**Computed mean nearest-neighbour distance and minimum direct gap of films that contain carbon**

The table lists mean nearest-neighbour distance and minimum direct gap for 8 films that contain carbon, calculated at the r2SCAN level with VASP.

```
crystal           crystal structure   film  mean nearest-neighbour distance (Å)  minimum direct gap (eV)
Si2Ge2SnC(11-20)               P3m1  7.6 Å                                2.161                    0.201
Ba2Li2CS(11-20)               P-6m2  8.3 Å                                2.404                    0.294
Na2PdC2(11-20)                P-3m1  8.9 Å                                1.895                    0.843
HfSi2C3(110)                 Cmc2_1  5.0 Å                                1.875                    1.441
CaC2(010)                      C2/c  6.1 Å                                1.664                    2.206
LaCO(010)                      C2/m  5.9 Å                                1.947                    3.247
Li2CN2(100)                  I4/mmm  3.7 Å                                1.527                    4.071
BaMgC2O6(11-20)                R-3m  5.0 Å                                1.493                    4.689
```

Crystals with a larger mean nearest-neighbour distance mostly have a smaller minimum direct gap, though not without exception. Compare LaCO(010) with HfSi2C3(110): the mean nearest-neighbour distance is 1.947 Å against 1.875 Å, while the minimum direct gap is 3.247 eV against 1.441 eV, so the minimum direct gap of LaCO(010) is larger despite its larger mean nearest-neighbour distance. Among these crystals, the largest mean nearest-neighbour distance belongs to Ba2Li2CS(11-20) and the smallest mean nearest-neighbour distance to BaMgC2O6(11-20).